# Summary of change in volume per atom, distance to the site's neighbours and gap between filled and empty levels for lead-doped crystals that contain silicon

The following table gives change in volume per atom, distance to the site's neighbours and gap between filled and empty levels for 9 lead-doped crystals that contain silicon. These are calculated values, obtained with VASP 6.6.1 at the PBEsol level.

\begin{tabular}{lrrrrr}
\hline
crystal & crystal structure & defect & change in volume (\%) & mean distance to neighbours (Å) & gap between filled and empty levels (eV) \\
\hline
HfSiS & P4/nmm & Pb-doped, −1\% biaxial strain in the (001) plane, cell of 24 atoms & 2.7 & 2.84 & 0.00 \\
BaCuSi2P3 & P2\_1/m & Pb-doped, cell of 28 atoms & 3.7 & 2.63 & 0.21 \\
Sc2Si2O7 & C2/m & Pb-doped, cell of 33 atoms & 2.6 & 2.37 & 0.21 \\
Al2SiO5 & P-1 & Pb-doped, cell of 32 atoms & 7.7 & 2.24 & 0.00 \\
SiSnC2 & P3m1 & Pb-doped, cell of 48 atoms & 0.6 & 2.19 & 0.82 \\
CdSiP2 & I-42d & Pb-doped, cell of 40 atoms & 1.5 & 2.78 & 0.30 \\
Tl2SiF6 & Fm-3m & Pb-doped, cell of 36 atoms & 2.9 & 2.99 & 0.28 \\
LaAlSi & I4\_1md & Pb-doped, cell of 30 atoms & 2.1 & 2.62 & 0.00 \\
Ba2SiO4 & Pnma & Pb-doped, cell of 28 atoms & 0.4 & 2.37 & 3.97 \\
\hline
\end{tabular}

The 3 crystals that contain oxygen have a mean gap between filled and empty levels of 1.39 eV, against 0.27 eV for the remainder. There is a general tendency for the change in volume per atom to be smaller where the gap between filled and empty levels is larger. This does not hold for every pair. Pb-doped Tl2SiF6 has the larger gap between filled and empty levels (0.28 eV against 0.00 eV for Pb-doped LaAlSi), yet its change in volume per atom is larger: 2.9 % against 2.1 %. Pb-doped BaCuSi2P3 and Pb-doped HfSiS are a further exception: Pb-doped BaCuSi2P3 has the larger gap between filled and empty levels (0.21 eV against 0.00 eV), yet its change in volume per atom, at 3.7 %, is larger than that of Pb-doped HfSiS at 2.7 %.